Calculated density of states near the Fermi level and net spin moment per atom for films with (100) faces

We calculated the density of states near the Fermi level and net spin moment per atom of 13 films with (100) faces with PBEsol, using VASP 6.6.1, and collect the values below.

```
crystal,crystal structure,film,DOS within 0.2 eV of the Fermi level (states/eV per atom),net moment per atom (μB)
GaFe2N(100),P2_1,4.1 Å,0.7,0.98
LaCoAgGe2(100),I-4m2,6.3 Å,0.8,0.01
CoIr2(100),Immm,6.7 Å,1.4,0.57
VO2(100),–,"11 Å, O at the surface",0.5,0.33
CoCu(100),C2/m,12.1 Å,0.9,0.78
Zn2CdRu(100),–,"7 Å, Cd at the surface",0.6,0.06
NaMnP(100),P4/nmm,9.3 Å,0.5,0.61
Ti2Co(100),I4/mmm,11.8 Å,1.2,0.16
NiCu(100),C2/m,8.1 Å,1.2,0.13
LaMnSi(100),P4/nmm,8.0 Å,1.0,0.34
Fe4Ni(100),C2/m,17.2 Å,1.1,2.15
Zr3TiZnPt(100),–,"11 Å, Ti at the surface",1.3,0.14
MnAl2FeGe2(100),–,"8 Å, Fe at the surface",0.6,0.67
```

We find no clear link between the density of states near the Fermi level and the net spin moment per atom for this set of crystals.